Table of density, mean nearest-neighbour distance and band gap for crystals that contain phosphorus

For 10 crystals that contain phosphorus, the density, mean nearest-neighbour distance and band gap were calculated with r2SCAN using GPAW. The results are given in the table. The column of mean atomic masses follows from the formulas and requires no calculation of the crystals.

<table>
<tr><th>crystal</th><th>structure</th><th>density (g/cm³)</th><th>mean atomic mass (u)</th><th>mean nearest-neighbour distance (Å)</th><th>band gap (eV)</th></tr>
<tr><td>Pt4Bi5P3</td><td>R3</td><td>12.2</td><td>160</td><td>2.5532</td><td>0.0</td></tr>
<tr><td>KPbP</td><td>Imma</td><td>5.5</td><td>92</td><td>3.1862</td><td>0.0</td></tr>
<tr><td>Y3Sc3FeSbP</td><td>Pm</td><td>5.0</td><td>68</td><td>2.8049</td><td>0.0</td></tr>
<tr><td>Al3In3P2N4</td><td>P3m1</td><td>4.7</td><td>45</td><td>2.0922</td><td>0.0</td></tr>
<tr><td>AlB2P2N</td><td>P3m1</td><td>3.1</td><td>21</td><td>1.8606</td><td>0.0</td></tr>
<tr><td>Zn3P2</td><td>Pn-3m</td><td>4.8</td><td>52</td><td>2.4420</td><td>0.0</td></tr>
<tr><td>Ga4Sb2AsP</td><td>Pm</td><td>5.2</td><td>79</td><td>2.4647</td><td>0.6</td></tr>
<tr><td>In2BP3</td><td>I-4m2</td><td>4.5</td><td>56</td><td>2.3172</td><td>0.6</td></tr>
<tr><td>LiCdP</td><td>half-Heusler</td><td>4.4</td><td>50</td><td>2.6391</td><td>1.1</td></tr>
<tr><td>KPH2SeO3</td><td>Cm</td><td>2.8</td><td>25</td><td>1.5229</td><td>4.5</td></tr>
</table>

The density ranges from 2.8 g/cm³ for KPH2SeO3 to 12.2 g/cm³ for Pt4Bi5P3. A higher mean atomic mass is mostly accompanied by a higher density in this table. An exception is In2BP3: its mean atomic mass is higher than that of Al3In3P2N4 (56 u against 45 u), yet its density is lower (4.5 g/cm³ against 4.7 g/cm³). In2BP3 is the less dense of the two although its atoms are heavier, because its volume per atom is larger (20.4 Å³ against 16.1 Å³ for Al3In3P2N4).